Data set of crystals of space group P4/mmm that contain sulfur: formation energy and lattice parameter a

For 10 crystals of space group P4/mmm that contain sulfur we calculated the formation energy and lattice parameter a with rev-vdW-DF2, using VASP 6.6.1, and collected the results in the table below. Unlike the other columns, the mean atomic mass does not come from the calculations but from the formula of each crystal.

| crystal | formation energy (eV/atom) | a (Å) | mean atomic mass (u) |
|---|---|---|---|
| AlAuS2 | -0.4085 | 3.6984 | 72.02 |
| Hg3SnS4 | -0.2309 | 3.9358 | 106.09 |
| Cd2SeS | -0.5414 | 3.9502 | 83.96 |
| Cd4Se3S | -0.5136 | 3.9917 | 89.83 |
| Pb2SeS | -0.6064 | 4.2932 | 131.36 |
| Cd3SnS4 | -0.6016 | 3.9354 | 73.02 |
| Pb4SeS3 | -0.6309 | 4.2511 | 125.49 |
| Ge2SeS | -0.2826 | 3.9140 | 64.07 |
| Cd4SeS3 | -0.5840 | 3.9098 | 78.10 |
| Pb4Se3S | -0.5864 | 4.3245 | 137.22 |

The lattice parameter a ranges from 3.6984 Å for AlAuS2 to 4.3245 Å for Pb4Se3S. Across the table, a higher mean atomic mass tends to go with a larger lattice parameter a. AlAuS2 and Ge2SeS go against this tendency. AlAuS2 has the higher mean atomic mass of the two (72.02 u against 64.07 u), yet its lattice parameter a (3.6984 Å) is smaller than that of Ge2SeS (3.9140 Å). Of the crystals in the table, 3 contain lead. Their lattice parameter a averages 4.2896 Å, while the other crystals average 3.9050 Å.